# Calculated effective hole mass, volume per atom and effective electron mass for crystals of space group P-3m1

Values of effective hole mass, volume per atom and effective electron mass for 16 crystals of space group P-3m1. They were calculated in CP2K with LDA. Unlike the other columns, the mean atomic mass is derived from the formula.

| crystal | hole mass (mₑ) | volume per atom (Å³) | mean atomic mass (u) | electron mass (mₑ) |
|---|---|---|---|---|
| Ga2Ge2O5 | 1.04 | 11.34 | 41 | 0.970 |
| Mo2Se3S | 0.86 | 18.97 | 77 | 0.572 |
| ScAl2InO6 | 1.53 | 10.36 | 31 | 0.471 |
| YScAl2O6 | 1.11 | 10.68 | 28 | 0.445 |
| Y2Ge2O5 | 1.42 | 13.93 | 45 | 0.404 |
| NaAgCl2 | 1.21 | 20.14 | 50 | 0.367 |
| KTlBr2 | 0.84 | 33.47 | 101 | 0.340 |
| CaMg2As2 | 0.23 | 22.45 | 48 | 0.340 |
| CdH2O2 | 1.04 | 9.31 | 29 | 0.301 |
| SiH | 0.28 | 15.07 | 15 | 0.288 |
| CaMg2Sb2 | 0.20 | 27.18 | 66 | 0.272 |
| Si2Ge | 0.19 | 20.26 | 43 | 0.263 |
| Sc2Ge2Se5 | 0.66 | 22.17 | 70 | 0.231 |
| SiGe | 0.20 | 20.60 | 50 | 0.217 |
| GaInS2 | 0.27 | 22.82 | 62 | 0.147 |
| Ge2Bi2Te5 | 0.05 | 29.76 | 133 | 0.085 |

The effective electron mass follows the effective hole mass in most cases. A larger effective hole mass tends to mean a larger effective electron mass. An example that breaks the trend is NaAgCl2, whose effective hole mass of 1.21 mₑ is larger than the 0.86 mₑ of Mo2Se3S, but whose effective electron mass of 0.367 mₑ is smaller than the 0.572 mₑ of Mo2Se3S.